**Crystals that contain selenium compared by elastic constant C13, elastic constant C12 and elastic constant C11**

The following table gives calculated values of elastic constant C13, elastic constant C12 and elastic constant C11 for 19 crystals that contain selenium. All values were obtained with r2SCAN+rVV10 in VASP 6.6.1.

```
crystal	C13 (GPa)	C12 (GPa)	C11 (GPa)
PtSe2 (CdI2 type)	29.12	57.5	178.56
HfSeS (R3m)	7.22	52.8	149.89
WSe3 (P4/nmm)	7.81	49.4	79.11
ScSe (NiAs type)	73.84	44.2	137.53
WSe2 (P6_3/mmc)	11.01	42.8	201.83
Cd2SeS (P-4m2)	52.60	37.8	84.65
WSnSe2S2 (P3m1)	13.97	36.8	150.57
Mg2SeS (P-4m2)	49.76	31.6	89.51
SnSe (P6_3mc)	13.47	31.4	78.55
SnSe2 (CdI2 type)	12.66	30.7	112.33
TiSnSe4 (P3m1)	11.21	29.8	117.77
HfSeS (P3m1)	8.68	27.9	140.65
Al4Se3S (P3m1)	6.78	27.7	104.12
Hf3Se5S (P3m1)	8.72	26.5	132.59
ZrSe2 (CdI2 type)	8.88	24.5	117.79
PbSe (P6_3mc)	15.58	24.3	53.12
AlTlSe2 (I4/mcm)	18.63	21.6	54.22
Sc2Te2Se (R-3m)	12.38	21.0	88.34
GaTlSe2 (I4/mcm)	20.25	20.5	51.29
```

In these data, knowledge of the elastic constant C11 gives little indication of the elastic constant C13.